## Calculated band gaps: crystals that contain lithium

The table below collects the band gaps for 10 crystals that contain lithium, computed with PW91 in ABINIT 10.8.3. For the structures, we used ones already relaxed with PBEsol, a separate method from the one used here. As for the mean atomic mass, that's read straight off the formula rather than computed.

```
crystal           band gap (eV)  mean atomic mass (u)
Li2Ta3MnO8 (R3m)           0.00                 52.83
Li3BiS3 (R3c)              2.58                 46.57
LiNbO3 (R-3c)              2.59                 29.57
LiNbO3 (C2/m)              3.66                 29.57
LiNbO3 (R-3)               3.99                 29.57
Li7BiO6 (R3)               2.19                 25.25
Li7TaO6 (R3)               4.51                 23.25
Li8HfO6 (R-3)              5.53                 22.00
Li7NbO6 (R3)               3.85                 16.96
Li2BeSiO4 (Pc)             6.11                 14.37
```

Broadly, crystals with a larger band gap have a lower mean atomic mass, though not every pair follows this. Take LiNbO3 (R-3c) and Li7BiO6, though. The band gap of LiNbO3 (R-3c) is larger, 2.59 eV to 2.19 eV, but its mean atomic mass, at 29.57 u, is higher than the 25.25 u of Li7BiO6. If you put Li7TaO6 next to Li7NbO6, you see the tendency fail again. The band gap of Li7TaO6 is larger (4.51 eV against 3.85 eV), but its mean atomic mass (23.25 u) is higher than that of Li7NbO6 (16.96 u). If we look down the band gap column, Li2BeSiO4 has the largest band gap, 6.11 eV, while Li2Ta3MnO8 has the smallest band gap, 0.00 eV. Now Li3BiS3 and LiNbO3 (R-3c) are almost equal in band gap, 2.58 eV and 2.59 eV, yet their mean atomic mass differs clearly, 46.57 u against 29.57 u.